Listed below are the calculated minimum direct gaps of 15 crystals that contain tin. The calculations were done with PBE in GPAW. All structures were taken from an earlier relaxation with PBEsol. The mean atomic mass in the table is not a result of the calculations. It follows directly from the chemical formula.

```
crystal              structure  minimum direct gap (eV)  mean atomic mass (u)
Si3SnO8                     P3                    3.507                  27.6
Sc2ZnSnO6                P-6m2                    0.586                  37.0
BeSnO2                   I-42d                    0.831                  39.9
MgZnSn2O6                   R3                    2.150                  42.3
NaLaSn2O6                I-42m                    2.093                  49.5
TiSn3O6                 P4/mmm                    1.296                  50.0
SnTeO4                    Cmmm                    1.807                  51.7
GeSn2N4                     Pm                    0.538                  52.3
TiSn3S8                   R-3m                    0.556                  55.0
HfSn3O8                     P2                    2.426                  55.2
HfSnO4                    Pnc2                    3.093                  60.2
HfTiSnPbO6               F-43m                    2.096                  64.8
ZnSnSeS                    R3m                    1.019                  73.8
SnPbO3        cubic perovskite                    2.600                  74.8
Cs2Sn2Br3Cl3              P4mm                    0.757                  84.9
```

The minimum direct gap is largest for Si3SnO8 (3.507 eV) and smallest for GeSn2N4 (0.538 eV). We find no clear connection between the minimum direct gap and the mean atomic mass for these crystals.